Below are surface energy and mean nearest-neighbour distance of 10 films that contain chromium. The values come from PET-OMat-S calculations run in UPET.

```
crystal         crystal structure    film  surface energy (J/m²)  mean nearest-neighbour distance (Å)
MnCr3AlGa(110)               P4mm   6.1 Å                   2.00                               2.4318
CrB4(010)                    Pnnm   8.2 Å                   4.04                               1.7708
CrCoSi2(001)                 P2_1   9.0 Å                   2.11                               2.3260
Cr2Al(100)                 I4/mmm   4.4 Å                   2.64                               2.4965
CrAuO2(11-20)                R-3m   7.6 Å                   1.26                               1.9917
LiCrSeS(11-20)                R3m   7.2 Å                   0.72                               2.3647
NbCr3C4(100)                 C2/m  14.4 Å                   2.05                               1.9532
CrAs(010)                    Pnma   7.2 Å                   1.27                               2.4591
CrNi3(100)                 I4/mmm   5.2 Å                   2.61                               2.4468
CrFe2(001)                   Fmmm  11.8 Å                   2.55                               2.4319
```

The largest mean nearest-neighbour distance in the table belongs to Cr2Al(100) (2.4965 Å), the smallest to CrB4(010) (1.7708 Å). No clear link between mean nearest-neighbour distance and surface energy appears in these data. The mean nearest-neighbour distance of CrAs(010) and CrNi3(100) is almost equal, 2.4591 Å and 2.4468 Å. Their surface energy differs clearly: 1.27 J/m² against 2.61 J/m².